The minimum direct gaps shown here for 15 crystals that contain germanium were obtained by calculation, with PBEsol as the method and PySCF 2.15.1 as the program. Before these calculations, the structures had been relaxed with a different method, PBE. Unlike the other columns, the mean atomic mass needs no calculation beyond the chemical formula.

| crystal | minimum direct gap (eV) | mean atomic mass (u) |
|---|---|---|
| CsGeI2Br (Pmmm) | 1.8 | 107.8 |
| GeO2 (P6_222) | 2.9 | 34.9 |
| Si2Ge (I-4m2) | 0.5 | 42.9 |
| SiGe (P3m1) | 0.4 | 50.4 |
| GeC7 (P-43m) | 2.4 | 19.6 |
| Si3Ge5 (P3m1) | 0.3 | 55.9 |
| TiGeO3 (P4mm) | 2.6 | 33.7 |
| Si3Ge3N8 (P-6) | 3.2 | 29.6 |
| ZrTiGe2O6 (P4mm) | 2.8 | 38.0 |
| SiGe3 (R-3m) | 0.3 | 61.5 |
| GePb3Te4 (P4/mmm) | 0.5 | 150.6 |
| Ge3N4 (P6_3/m) | 1.9 | 39.1 |
| GeO2 (P3_221) | 3.2 | 34.9 |
| Cs2GeCl6 (Fm-3m) | 2.1 | 61.2 |
| ZrHfGe2O8 (Cmm2) | 2.2 | 45.2 |

There is an inverse tendency here: a higher mean atomic mass usually comes with a smaller minimum direct gap. GeO2 (P3_221) does not fit this tendency: its mean atomic mass is higher than that of GeC7 (34.9 u against 19.6 u), yet its minimum direct gap is larger (3.2 eV against 2.4 eV). Cs2GeCl6 and Si2Ge also fail to follow the pattern. The values 61.2 u and 42.9 u give Cs2GeCl6 the higher mean atomic mass, but Cs2GeCl6 reaches a minimum direct gap of 2.1 eV, which is larger than the 0.5 eV of Si2Ge.